For 11 crystals of space group R3, the minimum direct gaps were calculated with HSE06@PBE using GPAW 26.7.0, and the results are collected in the table below. Before these calculations, all structures had been relaxed with PBEsol. The mean atomic mass in the table is not a calculated result but follows directly from the chemical formula. Whether each of these crystals can be made is not something this type of calculation can establish, and some exist only on paper.

\begin{tabular}{lrr}
\hline
crystal & mean atomic mass (u) & minimum direct gap (eV) \\
\hline
AlGa4InP6 & 50.5 & 2.087 \\
Al2Te3 & 87.4 & 1.490 \\
CaZn5O6 & 38.6 & 2.946 \\
AlGaO3 & 28.9 & 5.895 \\
NaNb2AgO6 & 41.3 & 4.052 \\
Y3SbO6 & 48.4 & 4.118 \\
Ga7As3P4 & 59.8 & 2.123 \\
NaHgAs3O6 & 49.5 & 3.062 \\
Li7SbO6 & 19.0 & 5.588 \\
Li7TaO6 & 23.3 & 6.630 \\
Li2TaSbO6 & 41.3 & 5.392 \\
\hline
\end{tabular}

The largest minimum direct gap in the table belongs to Li7TaO6, at 6.630 eV, and the smallest to Al2Te3, at 1.490 eV. There is a broad tendency for a larger minimum direct gap to go with a lower mean atomic mass. The tendency does not hold for Y3SbO6 and CaZn5O6. The minimum direct gap is 4.118 eV for Y3SbO6 and 2.946 eV for CaZn5O6, while the mean atomic mass is 48.4 u and 38.6 u respectively, so the mean atomic mass of Y3SbO6 is higher. For the 8 entries that contain oxygen, the mean minimum direct gap comes to 4.710 eV. For all other entries it is 1.900 eV.